## Maximum zone-centre phonon frequency without LO shift, minimum optical phonon frequency and density of crystals of space group P3m1

Below are 10 crystals of space group P3m1. The maximum zone-centre phonon frequency without LO shift, minimum optical phonon frequency and density in the table come from PET-OMat-S calculations run in UPET.

```
crystal      max. phonon at Γ, no LO shift (cm⁻¹)  min. optical phonon at Γ (cm⁻¹)  density (g/cm³)
ScIn4BAs5N                                    998                             -136            4.994
MgPbSeS                                       309                               36            4.530
InAu2Sb3                                      159                              -27            7.805
K3NaHg8                                       117                               18            7.719
AlBSb2                                        512                               63            4.846
TiV3SnC3                                      593                              -90            5.241
Al4GaP7N12                                   1008                             -732            3.441
SiPb3Se                                       212                               19            7.807
ScAl5N6                                       822                               90            3.242
AlGa2In3Sb6                                   293                               23            5.157
```

The maximum zone-centre phonon frequency without LO shift and the density tend to move in opposite directions in this table. ScIn4BAs5N and MgPbSeS go against this: the maximum zone-centre phonon frequency without LO shift of ScIn4BAs5N is higher (998 cm⁻¹ against 309 cm⁻¹), yet its density is higher (4.994 g/cm³ against 4.530 g/cm³). The density ranges from 3.242 g/cm³ for ScAl5N6 up to 7.807 g/cm³ for SiPb3Se. In the phonon table, a negative frequency stands for an imaginary one. Any imaginary mode means the structure is not stable in this form.